For each of 12 cadmium-doped crystals that contain gold, the table gives the change in volume per atom and distance to the site's neighbours as calculated with PBE in VASP.

| crystal | crystal structure | defect | change in volume (%) | mean distance to neighbours (Å) |
|---|---|---|---|---|
| InAuTeSe | R3m | Cd-doped, cell of 28 atoms | -0.905 | 2.8306 |
| NaAu2 | cubic Laves | Cd-doped, cell of 24 atoms | -0.585 | 3.3130 |
| InAgAu3 | P3m1 | Cd-doped, cell of 30 atoms | -0.192 | 3.0912 |
| LuInAu2 | Heusler | Cd-doped, cell of 32 atoms | -0.136 | 2.9907 |
| Mg3Au | P6_3/mmc | Cd-doped, −0.8% biaxial strain in the (0001) plane, cell of 32 atoms | 0.140 | 2.9705 |
| K3Au3Sb2 | R-3m | Cd-doped, cell of 32 atoms | 0.243 | 2.7976 |
| Au | bcc | Cd-doped, cell of 32 atoms | 0.459 | 2.8838 |
| Cu3Au | Cu3Au type | Cd-doped, cell of 32 atoms | 0.647 | 2.7021 |
| AuPd | P4/nmm | Cd-doped, cell of 32 atoms | 0.775 | 2.8663 |
| Au2P3 | C2/m | Cd-doped, cell of 30 atoms | 1.042 | 2.5144 |
| Rb3AuO2 | R-3c | Cd-doped, cell of 24 atoms | 3.671 | 2.1037 |
| AlAuO2 | P6_3/mmc | Cd-doped, cell of 32 atoms | 3.884 | 2.1886 |

Of the crystals listed, Cd-doped NaAu2 has the largest distance to the site's neighbours (3.3130 Å) and Cd-doped Rb3AuO2 the smallest (2.1037 Å). A larger change in volume per atom mostly goes with a smaller distance to the site's neighbours in these crystals.

A deviation: Cd-doped LuInAu2 has change in volume per atom -0.136 % and distance to the site's neighbours 2.9907 Å, while Cd-doped InAuTeSe has change in volume per atom -0.905 % and distance to the site's neighbours 2.8306 Å. Although the change in volume per atom of Cd-doped LuInAu2 is larger, its distance to the site's neighbours is larger. Cd-doped AuPd and Cd-doped K3Au3Sb2 also depart from the tendency. Cd-doped AuPd has the larger change in volume per atom (0.775 % against 0.243 %), but its distance to the site's neighbours, 2.8663 Å, is larger than that of Cd-doped K3Au3Sb2, 2.7976 Å.